We begin with a table of 7 crystals of space group C2. It shows the band gap and density of each crystal, calculated in VASP with PBE.

| crystal | band gap (eV) | density (g/cm³) |
|---|---|---|
| Zr6HfGeO16 | 4.11 | 6.398 |
| NaGaP2S7 | 1.97 | 2.249 |
| Al2AsP | 1.43 | 2.996 |
| Al3InAg4Te8 | 0.73 | 5.294 |
| Te2Se | 0.37 | 5.784 |
| Mg10GaTl | 0.00 | 3.186 |
| ScTaAlGaSi2 | 0.00 | 6.310 |

Among these crystals, the density is highest for Zr6HfGeO16 and lowest for NaGaP2S7, with values of 6.398 g/cm³ and 2.249 g/cm³ respectively. The band gap does not follow the density in any clear way here. Compare Zr6HfGeO16 with ScTaAlGaSi2. With a density of 6.398 g/cm³ and 6.310 g/cm³ respectively, they are very close in this respect, whereas the band gap is 4.11 eV for Zr6HfGeO16 and 0.00 eV for ScTaAlGaSi2. It is worth knowing that PBE usually gives band gaps smaller than those found in measurements. With PBE, calculated volumes are usually a little larger than measured ones, which makes the densities slightly too low.